# Crystals of four elements: effective hole mass and volume per atom

For 15 crystals of four elements, the effective hole mass and volume per atom were calculated with LDA using SIESTA 5.4.2, and the results are collected in the following table.

```
crystal      structure  hole mass (mₑ)  volume per atom (Å³)
Y2ScInN4          P2/m            0.39                 12.87
Hf2SiSnO8        I-4m2            3.21                 11.61
AlCd2AgS4        I-42m            0.60                 22.14
Sr2VAlO6         Fm-3m            1.03                 10.60
Mg5TeSe2S2         R3m            0.47                 25.71
Sn2Pb2Se3S          Pm            0.30                 26.20
MgAlInO4           R3m            2.53                 10.99
Zn3CdSe4O12        P-1            1.98                 11.22
ZnInPS             R3m            0.20                 22.27
CaZr2PbO6        I-42m            1.16                 13.13
HgPbSeS           P3m1            0.66                 31.42
Al3InCd2O8        R-3m            1.73                 11.02
Li6IBrCl4         Cmmm            0.74                 17.98
ZnHgPI            Pmm2            0.34                 26.97
Zr2HfTiO8           Pm            2.40                 19.36
```

In this set, Hf2SiSnO8 stands at the top in effective hole mass, with 3.21 mₑ, and ZnInPS at the bottom, with 0.20 mₑ. The effective hole mass and the volume per atom tend to move in opposite directions: most crystals with a larger effective hole mass have a smaller volume per atom. Not every pair follows this rule. With 3.21 mₑ against 1.03 mₑ, Hf2SiSnO8 has a larger effective hole mass than Sr2VAlO6, but its volume per atom is larger: 11.61 Å³ compared with 10.60 Å³. Grouping the table shows a difference in effective hole mass: a mean of 2.01 mₑ for the 7 crystals that contain oxygen, and 0.46 mₑ for the rest.